For 11 point defects in crystals that contain rhodium, distance to the site's neighbours and density of states near the Fermi level were calculated with HSE06 in the unnamed code, and the table gives the results.

```
crystal	crystal structure	defect	mean distance to neighbours (Å)	DOS within 0.4 eV of the Fermi level (states/eV per atom)
Rh2WO6	P4_2/mnm	Cr-doped, cell of 36 atoms	1.9364	0.034
Rh3Se8	R-3	Ni-doped, cell of 33 atoms	2.5315	0.206
CuRh2Si	Heusler	Pd-doped, cell of 32 atoms	2.5545	0.236
Al3Rh2Ru	P4/mmm	Zn-doped, cell of 24 atoms	2.5890	0.215
AlRh	CsCl type	Pt-doped, cell of 32 atoms	2.6106	0.252
Rh	fcc	6.25% V	2.6423	0.893
VRh	P4/mmm	W-doped, cell of 32 atoms	2.6664	0.763
CrRh3	Cu3Au type	Mo-doped, cell of 32 atoms	2.6692	0.738
Rh3W	P6_3/mmc	Ta-doped, cell of 24 atoms	2.7151	0.520
InRh	CsCl type	Mg-doped, cell of 32 atoms	2.7754	0.323
Ti2Rh	I4/mmm	2.78% Nb	2.8976	0.342
```

As a rule, though not in every case, the crystals with a larger distance to the site's neighbours also have a higher density of states near the Fermi level. An exception is Mg-doped InRh. Its distance to the site's neighbours, 2.7754 Å, is larger than that of Rh with 6.25% V, 2.6423 Å, but its density of states near the Fermi level, 0.323 states/eV per atom, is lower than the 0.893 states/eV per atom of Rh with 6.25% V. Distance to the site's neighbours ranges from 1.9364 Å for Cr-doped Rh2WO6 to 2.8976 Å for Ti2Rh with 2.78% Nb.